Listed here are 10 crystals of space group R-3m together with their minimum optical phonon frequency, elastic constant C13 and elastic constant C33. The values were computed with PET-OMat-S in UPET. Mean atomic masses follow from the formulas alone and are not part of the computed results.

| crystal | min. optical phonon at Γ (cm⁻¹) | C13 (GPa) | mean atomic mass (u) | C33 (GPa) |
|---|---|---|---|---|
| Pb5Se4S | 24.80 | 35.77 | 138 | 63.0 |
| TbLuTe2 | 46.32 | 57.91 | 147 | 74.8 |
| EuMnO2 | 93.27 | 73.74 | 60 | 184.9 |
| Ca3Mn2O8 | -116.01 | 74.63 | 28 | 206.1 |
| NiCu4 | 69.78 | 94.30 | 63 | 272.4 |
| Co3Cu4 | 52.62 | 85.64 | 62 | 283.9 |
| TiRuSi4 | 139.52 | 95.43 | 44 | 287.3 |
| Fe2CoNi | 85.24 | 96.72 | 57 | 331.6 |
| Ge5SnN8 | 121.04 | 64.63 | 42 | 420.3 |
| Ta3Nb2C5 | 77.81 | 215.28 | 79 | 480.7 |

The elastic constant C33 ranges from 63.0 GPa for Pb5Se4S to 480.7 GPa for Ta3Nb2C5. In general, the elastic constant C33 is higher where the elastic constant C13 is higher. NiCu4 and Ge5SnN8 do not follow the tendency. The elastic constant C13 is 94.30 GPa for NiCu4 and 64.63 GPa for Ge5SnN8, so higher for NiCu4, while the elastic constant C33 of NiCu4 (272.4 GPa) is lower than that of Ge5SnN8 (420.3 GPa). A remark on the table that follows: imaginary phonon frequencies are recorded as negative numbers. Their presence means that the structure is unstable in the form considered.